Computed density of states near the Fermi level and maximum atomic spin moment of films with (001) faces

The values in the table were obtained from r2SCAN calculations in the unnamed plane-wave code and cover the density of states near the Fermi level and maximum atomic spin moment of 14 films with (001) faces. The crystal structures had been relaxed beforehand with PBE.

```
crystal            crystal structure                     film  DOS within 0.2 eV of the Fermi level (states/eV per atom)  max. spin moment of an atom (μB)
Ni3Pt(001)                      C2/m                    8.5 Å                                                      0.959                             0.971
FeNi(001)                          –   9 Å, Fe at the surface                                                      0.801                             3.188
MnFe6(001)                      C2/m                   11.3 Å                                                      0.781                             3.201
Fe(001)                          bcc                    7.1 Å                                                      0.683                             3.177
FeGe(001)                      P2_13                    9.3 Å                                                      0.645                             2.558
Mn2SiGe(001)                    P2_1                    4.6 Å                                                      0.524                             3.216
Ti3BSe2(001)                       –    9 Å, B at the surface                                                      0.514                             0.787
MnSn2Te6(001)                      –   8 Å, Sn at the surface                                                      0.412                             3.505
MnTe2(001)                         –   8 Å, Mn at the surface                                                      0.371                             3.647
Al6Co2Cu4Pt3(001)                  –  13 Å, Co at the surface                                                      0.339                             1.629
TiV3O8(001)                     Immm                    9.8 Å                                                      0.334                             1.213
Fe2TeO6(001)                P4_2/mnm                   17.9 Å                                                      0.305                             3.922
VO2(001)                        C2/m                    6.2 Å                                                      0.278                             0.835
GaMo4S8(001)                   F-43m                   14.7 Å                                                      0.245                             0.190
```

The density of states near the Fermi level did not follow the maximum atomic spin moment in any clear way across these crystals. The 3 crystals that contain tellurium had a mean maximum atomic spin moment of 3.691 μB, against 1.906 μB for the remaining crystals.